## Table of mean nearest-neighbour distance and lattice parameter b for crystals of space group Pm that contain sulfur

Each row gives the mean nearest-neighbour distance and lattice parameter b of one of 9 crystals of space group Pm that contain sulfur, as calculated with PBE+D3(BJ) in VASP 6.6.1.

| crystal | mean nearest-neighbour distance (Å) | b (Å) |
|---|---|---|
| WSeS | 2.45 | 3.2165 |
| NbW3Se5S3 | 2.46 | 3.2704 |
| Mo4Te3Se3S2 | 2.56 | 3.3039 |
| TaWSe3S | 2.50 | 3.3200 |
| ZrTiSe2S2 | 2.49 | 3.5580 |
| Hf2Sn2TeSe4S3 | 2.62 | 3.6945 |
| TiSn3Se5S3 | 2.59 | 3.7090 |
| Hf2Sn2Te4SeS3 | 2.67 | 3.7639 |
| Bi2Sb2Te3Se2S | 2.87 | 4.1763 |

Mean nearest-neighbour distance ranges from 2.45 Å for WSeS to 2.87 Å for Bi2Sb2Te3Se2S. Where the lattice parameter b is larger, the mean nearest-neighbour distance is mostly larger too. Compare ZrTiSe2S2 with Mo4Te3Se3S2: lattice parameter b 3.5580 Å against 3.3039 Å, mean nearest-neighbour distance 2.49 Å against 2.56 Å. The lattice parameter b of ZrTiSe2S2 is larger, yet its mean nearest-neighbour distance is smaller. Whether each of these crystals can be made is not shown by such calculations. Some of them exist only on paper.